The table below collects the calculated change in volume per atom and distance to the site's neighbours of 17 chlorine-doped crystals, obtained with PBEsol in the unnamed plane-wave code.

| crystal | crystal structure | defect | change in volume (%) | mean distance to neighbours (Å) |
|---|---|---|---|---|
| AlAs | zinc blende | Cl-doped, cell of 54 atoms | 0.18 | 2.64 |
| WC | Immm | Cl-doped, −1.5% biaxial strain in the (110) plane, cell of 32 atoms | 3.58 | 2.47 |
| Ba2ZrSnO6 | P4/mmm | Cl-doped, cell of 40 atoms | 4.42 | 2.47 |
| NaLiNb2O6 | R3 | Cl-doped, cell of 40 atoms | 3.62 | 2.37 |
| Al4SeC2S | I-4 | Cl-doped, cell of 64 atoms | −0.27 | 2.56 |
| Sc2O3 | C2/m | Cl-doped, cell of 30 atoms | 2.56 | 2.51 |
| Pb2TeSe | R-3m | Cl-doped, cell of 28 atoms | 0.37 | 3.19 |
| ZnAg2SiO4 | Pc | Cl-doped, cell of 32 atoms | 4.39 | 2.21 |
| Ir3S8 | R-3 | Cl-doped, cell of 33 atoms | 0.98 | 2.49 |
| Cd2SO | Cmmm | Cl-doped, +0.5% biaxial strain in the (110) plane, cell of 32 atoms | 0.93 | 2.60 |
| ZrTiPb2O6 | Pmm2 | Cl-doped, cell of 40 atoms | 2.71 | 2.46 |
| Cu2HgGeS4 | Pmn2_1 | Cl-doped, cell of 32 atoms | 1.62 | 2.58 |
| ThGeTe | I4/mmm | Cl-doped, cell of 30 atoms | −0.83 | 3.45 |
| Ni3P | I-4 | Cl-doped, cell of 32 atoms | 1.30 | 2.38 |
| KY2CuS4 | Cmcm | Cl-doped, cell of 32 atoms | −0.39 | 2.86 |
| CdTe | P3_121 | Cl-doped, cell of 24 atoms | −0.22 | 2.86 |
| Ag2HgGeTe3S | Cm | Cl-doped, cell of 32 atoms | 2.55 | 2.61 |

Of the crystals listed, Cl-doped Ba2ZrSnO6 has the largest change in volume per atom, 4.42 %, and Cl-doped ThGeTe the smallest, −0.83 %. Broadly, the distance to the site's neighbours and the change in volume per atom move in opposite directions, with some exceptions. An exception appears with Cl-doped Sc2O3 and Cl-doped Ni3P. Although Cl-doped Sc2O3 has the larger distance to the site's neighbours (2.51 Å against 2.38 Å), its change in volume per atom of 2.56 % is larger than the 1.30 % of Cl-doped Ni3P. The 6 crystals that contain oxygen have a mean change in volume per atom of 3.10 %, the others one of 0.81 %. Similar in distance to the site's neighbours (2.37 Å and 2.38 Å), the crystals Cl-doped NaLiNb2O6 and Cl-doped Ni3P nonetheless differ markedly in change in volume per atom, at 3.62 % and 1.30 %.